Computed values for crystals of space group P-3m1: elastic constant C44, maximum zone-centre phonon frequency without LO shift and shear modulus

Each row of the table is one of 11 crystals of space group P-3m1. The elastic constant C44, maximum zone-centre phonon frequency without LO shift and shear modulus are given for each. The calculations used PET-OMat-S and were run in UPET.

```json
[
  {"crystal": "HfWN2", "C44 (GPa)": 214.3, "max. phonon at Γ, no LO shift (cm⁻¹)": 509, "shear modulus (GPa)": 181.3},
  {"crystal": "Hf2CrN3", "C44 (GPa)": 167.6, "max. phonon at Γ, no LO shift (cm⁻¹)": 539, "shear modulus (GPa)": 143.8},
  {"crystal": "MoSe2O9", "C44 (GPa)": 161.0, "max. phonon at Γ, no LO shift (cm⁻¹)": 863, "shear modulus (GPa)": 118.5},
  {"crystal": "HfMo2N3", "C44 (GPa)": 158.1, "max. phonon at Γ, no LO shift (cm⁻¹)": 583, "shear modulus (GPa)": 97.8},
  {"crystal": "Gd2O3", "C44 (GPa)": 67.6, "max. phonon at Γ, no LO shift (cm⁻¹)": 459, "shear modulus (GPa)": 38.9},
  {"crystal": "Al6Co3AgIr2", "C44 (GPa)": 49.7, "max. phonon at Γ, no LO shift (cm⁻¹)": 335, "shear modulus (GPa)": 55.5},
  {"crystal": "Ba2CaSi6", "C44 (GPa)": 46.5, "max. phonon at Γ, no LO shift (cm⁻¹)": 418, "shear modulus (GPa)": 33.2},
  {"crystal": "MgCd2Se2S", "C44 (GPa)": 32.9, "max. phonon at Γ, no LO shift (cm⁻¹)": 270, "shear modulus (GPa)": 33.7},
  {"crystal": "CeAg2As2", "C44 (GPa)": 23.2, "max. phonon at Γ, no LO shift (cm⁻¹)": 171, "shear modulus (GPa)": 31.7},
  {"crystal": "Cs2BaZrS4", "C44 (GPa)": 12.2, "max. phonon at Γ, no LO shift (cm⁻¹)": 255, "shear modulus (GPa)": 11.7},
  {"crystal": "NiRh2Ge3", "C44 (GPa)": 1.7, "max. phonon at Γ, no LO shift (cm⁻¹)": 188, "shear modulus (GPa)": 5.8}
]
```

Start with the extremes. HfWN2 has the highest shear modulus in the table, at 181.3 GPa. NiRh2Ge3 has the lowest, at 5.8 GPa. A rough rule holds in this set. A higher elastic constant C44 tends to come with a higher shear modulus. Treat it as a tendency only. Here is a case that breaks the rule. Gd2O3 has an elastic constant C44 of 67.6 GPa, Al6Co3AgIr2 one of 49.7 GPa. So the elastic constant C44 is higher for Gd2O3. Its shear modulus is 38.9 GPa, though, and that is lower than 55.5 GPa for Al6Co3AgIr2. Split the table in two. The 3 crystals that contain hafnium have a mean shear modulus of 141.0 GPa. The others have a mean of 41.1 GPa.